**Mean nearest-neighbour distance and surface energy for a set of films with (100) faces that contain molybdenum**

Below are 9 films with (100) faces that contain molybdenum with their mean nearest-neighbour distance and surface energy. The values come from calculations with PET-OMat-S, run in UPET 0.3.1.

| crystal | crystal structure | film | mean nearest-neighbour distance (Å) | surface energy (J/m²) |
|---|---|---|---|---|
| MoSiGe(100) | Pmn2_1 | 6.8 Å | 2.5166 | 1.86 |
| RuMo(100) | C2 | 14.0 Å | 2.5970 | 2.59 |
| WMoSi4(100) | Cmmm | 6.7 Å | 2.5620 | 2.05 |
| Ti3MoN2(100) | Imm2 | 8.2 Å | 2.0280 | 1.80 |
| WMo2(100) | Fmmm | 7.8 Å | 2.6351 | 3.46 |
| Ni4ReMo(100) | C2/m | 7.6 Å | 2.5119 | 2.42 |
| Mo2SiGe(100) | P2_1 | 4.9 Å | 2.4855 | 1.78 |
| TiMo8(100) | I4/mmm | 9.4 Å | 2.6233 | 3.36 |
| TaMo(100) | Cmmm | 8.0 Å | 2.6798 | 3.03 |

The surface energy and the mean nearest-neighbour distance tend to rise together. A higher surface energy mostly goes with a larger mean nearest-neighbour distance. One exception is Ti3MoN2(100). It has a higher surface energy than Mo2SiGe(100) (1.80 J/m² against 1.78 J/m²), but a smaller mean nearest-neighbour distance (2.0280 Å against 2.4855 Å).